Listed here are 20 films that contain germanium with their ionisation energy, minimum direct gap and electron affinity. I obtained every value from PBE calculations run in VASP 6.6.1. Before these calculations, I relaxed all structures with PBEsol.

```
crystal            crystal structure                              film  ionisation energy (eV)  minimum direct gap (eV)  electron affinity (eV)
SiGe5(100)                      Imm2                   6.0 Å, H-capped                     4.6                      1.5                    3.25
Si2Ge(11-20)                    P3m1                   5.9 Å, H-capped                     4.8                      1.5                    3.26
Al2Ge2O7(001)                   C2/c                             4.6 Å                     6.6                      3.3                    3.29
MgGeN2(010)                   Pna2_1                             6.6 Å                     5.4                      2.1                    3.36
Si2GeSn(11-20)                   R3m                   8.2 Å, H-capped                     4.6                      1.2                    3.36
ZrGeO4(001)                   I4_1/a                             7.9 Å                     7.5                      4.0                    3.53
SiGeSn2(11-20)                   R3m                   8.6 Å, H-capped                     4.5                      1.1                    3.57
Ge3Sn(11-20)                     R3m                   6.3 Å, H-capped                     4.6                      1.4                    3.58
Ge2SnSe3(11-20)                 P3m1                             4.0 Å                     4.8                      1.3                    3.78
Hf2NiPtGe2(11-20)                R3m                             4.2 Å                     4.1                      0.3                    3.80
SiGe(001)                       C2/m                  20.1 Å, H-capped                     4.6                      1.0                    3.84
Ge2SnTe3(010)                     Cm                             4.2 Å                     4.3                      0.6                    3.90
SiGe2Sn(10-10)                P6_3mc                  14.3 Å, H-capped                     4.3                      0.3                    3.98
GeSnTeSe(010)                     Cm                             6.3 Å                     4.6                      0.7                    4.08
SiGeO4(110)                   C222_1                            10.0 Å                     8.1                      3.9                    4.26
CdGeP2(110)                    I-42d                             8.1 Å                     5.3                      1.0                    4.43
Si6Ge3C(010)                      Cm                             7.5 Å                     4.7                      0.3                    4.53
ZnGeP2(110)                    I-42d                             7.7 Å                     5.3                      1.1                    4.62
GeO2(100)                          –            11 Å, O at the surface                     8.4                      2.2                    6.28
Si2Ge2F(010)                       –  13 Å, H-capped, F at the surface                     6.7                      0.5                    6.39
```

Where the ionisation energy is higher, the minimum direct gap tends to be larger too. Si2Ge2F(010) and SiGe5(100) go against this: Si2Ge2F(010) has the higher ionisation energy of the two (6.7 eV against 4.6 eV), yet its minimum direct gap is smaller (0.5 eV against 1.5 eV). Taking only the 4 crystals that contain oxygen, the mean minimum direct gap is 3.4 eV, compared with 1.0 eV for all other entries.